**Crystals of space group P2/m: calculated formation energy, volume per atom and density**

Consider the 16 crystals of space group P2/m in the table below, whose formation energy, volume per atom and density have been obtained from PBEsol calculations run in GPAW. Note that the column for the mean atomic mass comes from the formula alone and not from the calculations.

| crystal | mean atomic mass (u) | formation energy (eV/atom) | volume per atom (Å³) | density (g/cm³) |
|---|---|---|---|---|
| CsLuSeS | 104.73 | -1.757 | 28.495 | 6.1 |
| Ge5Sn | 80.31 | 0.033 | 24.797 | 5.4 |
| Sn6SeS5 | 79.29 | -0.456 | 24.014 | 5.5 |
| Cd8Se5S3 | 86.89 | -0.490 | 21.227 | 6.8 |
| Ge8Se5S3 | 67.00 | -0.257 | 20.531 | 5.4 |
| VCuBr2F | 58.66 | -0.939 | 19.611 | 5.0 |
| Cu3PtSn4 | 107.57 | -0.212 | 18.780 | 9.5 |
| Ni3AuSn4 | 105.99 | -0.286 | 18.014 | 9.8 |
| ZrNb7 | 92.70 | 0.036 | 17.922 | 8.6 |
| ZrTi2NbGe4 | 71.30 | -0.505 | 16.685 | 7.1 |
| CoNi3Sn4 | 88.73 | -0.258 | 16.648 | 8.9 |
| Al5Ag | 40.46 | -0.013 | 16.345 | 4.1 |
| Ti3TaAl6Ni2 | 50.32 | -0.430 | 14.612 | 5.7 |
| Hf2TiN2 | 86.57 | -1.584 | 12.815 | 11.2 |
| Nb7MoN8 | 53.65 | -1.081 | 10.378 | 8.6 |
| TiNb7N8 | 50.64 | -1.297 | 10.315 | 8.2 |

The formation energy is highest for ZrNb7, at 0.036 eV/atom, and lowest for CsLuSeS, at -1.757 eV/atom. In this set of crystals, knowing the formation energy tells us little about the volume per atom. If we split the table, the 3 crystals that contain nitrogen come to a mean formation energy of -1.321 eV/atom, and the remaining ones to -0.426 eV/atom.